We report the density, mean nearest-neighbour distance and Debye temperature of 16 crystals of space group Pmmm, calculated at the PET-OMAD-S level with UPET 0.3.1.

```json
[
  {"crystal": "AgIrRu2", "density (g/cm³)": 14.59, "mean nearest-neighbour distance (Å)": 2.63, "elastic Debye temperature (K)": 389.9},
  {"crystal": "TaNbW2", "density (g/cm³)": 16.12, "mean nearest-neighbour distance (Å)": 2.78, "elastic Debye temperature (K)": 266.8},
  {"crystal": "CsSnI2Cl", "density (g/cm³)": 4.44, "mean nearest-neighbour distance (Å)": 3.16, "elastic Debye temperature (K)": 115.2},
  {"crystal": "Ti2NbVPdSi3", "density (g/cm³)": 6.32, "mean nearest-neighbour distance (Å)": 2.59, "elastic Debye temperature (K)": 432.9},
  {"crystal": "TiTaAl2", "density (g/cm³)": 7.33, "mean nearest-neighbour distance (Å)": 2.78, "elastic Debye temperature (K)": 401.8},
  {"crystal": "ZrTi7Si8", "density (g/cm³)": 4.65, "mean nearest-neighbour distance (Å)": 2.63, "elastic Debye temperature (K)": 437.7},
  {"crystal": "Al5Ru", "density (g/cm³)": 4.39, "mean nearest-neighbour distance (Å)": 2.60, "elastic Debye temperature (K)": 468.7},
  {"crystal": "ZrNbSi2", "density (g/cm³)": 6.06, "mean nearest-neighbour distance (Å)": 2.65, "elastic Debye temperature (K)": 384.4},
  {"crystal": "ZrTaSi2", "density (g/cm³)": 8.29, "mean nearest-neighbour distance (Å)": 2.65, "elastic Debye temperature (K)": 335.8},
  {"crystal": "TiTaNb2", "density (g/cm³)": 10.00, "mean nearest-neighbour distance (Å)": 2.81, "elastic Debye temperature (K)": 185.1},
  {"crystal": "PdIr", "density (g/cm³)": 17.42, "mean nearest-neighbour distance (Å)": 2.68, "elastic Debye temperature (K)": 365.5},
  {"crystal": "HfTaB4", "density (g/cm³)": 11.94, "mean nearest-neighbour distance (Å)": 2.00, "elastic Debye temperature (K)": 642.0},
  {"crystal": "ZrVSi2", "density (g/cm³)": 5.47, "mean nearest-neighbour distance (Å)": 2.64, "elastic Debye temperature (K)": 442.1},
  {"crystal": "Ti3VSi2Ge2", "density (g/cm³)": 5.68, "mean nearest-neighbour distance (Å)": 2.56, "elastic Debye temperature (K)": 323.1},
  {"crystal": "YScB4", "density (g/cm³)": 4.51, "mean nearest-neighbour distance (Å)": 2.07, "elastic Debye temperature (K)": 871.4},
  {"crystal": "CsGeI2Cl", "density (g/cm³)": 4.56, "mean nearest-neighbour distance (Å)": 3.01, "elastic Debye temperature (K)": 152.3}
]
```

Debye temperatures range from 115.2 K for CsSnI2Cl to 871.4 K for YScB4. Where the Debye temperature is higher, the mean nearest-neighbour distance is usually smaller. For TiTaAl2 and Ti3VSi2Ge2, the trend is reversed: 401.8 K against 323.1 K in Debye temperature, but 2.78 Å against 2.56 Å in mean nearest-neighbour distance, so the mean nearest-neighbour distance of TiTaAl2 is larger. Replacing one element by its heavier group neighbour lowers Debye temperature each time: ZrVSi2 442.1 K, ZrNbSi2 384.4 K, ZrTaSi2 335.8 K.